### Calculation results for crystals of space group I-42d, minimum direct gap, mean nearest-neighbour distance and lattice parameter c

This table holds calculated minimum direct gap, mean nearest-neighbour distance and lattice parameter c for 8 crystals of space group I-42d. The method was rSCAN, run in GPAW 26.7.0.

| crystal | minimum direct gap (eV) | mean nearest-neighbour distance (Å) | c (Å) |
|---|---|---|---|
| GaCuTe2 | 0.7 | 2.588 | 12.01 |
| GaCuSe2 | 0.5 | 2.417 | 11.11 |
| GaAuS2 | 0.3 | 2.357 | 10.63 |
| GaCuS2 | 1.2 | 2.298 | 10.54 |
| AgGaS2 | 1.5 | 2.361 | 10.44 |
| GeSe2 | 2.2 | 2.370 | 9.54 |
| GeS2 | 3.1 | 2.227 | 9.03 |
| SiS2 | 3.7 | 2.138 | 8.70 |

In mean nearest-neighbour distance, GaCuTe2 leads the table with 2.588 Å. SiS2 comes last with 2.138 Å. In most pairs of crystals, the one with the larger mean nearest-neighbour distance also has the larger lattice parameter c. GeSe2 is an exception. Its mean nearest-neighbour distance is larger than that of GaAuS2, 2.370 Å against 2.357 Å. Yet its lattice parameter c is smaller, 9.54 Å against 10.63 Å.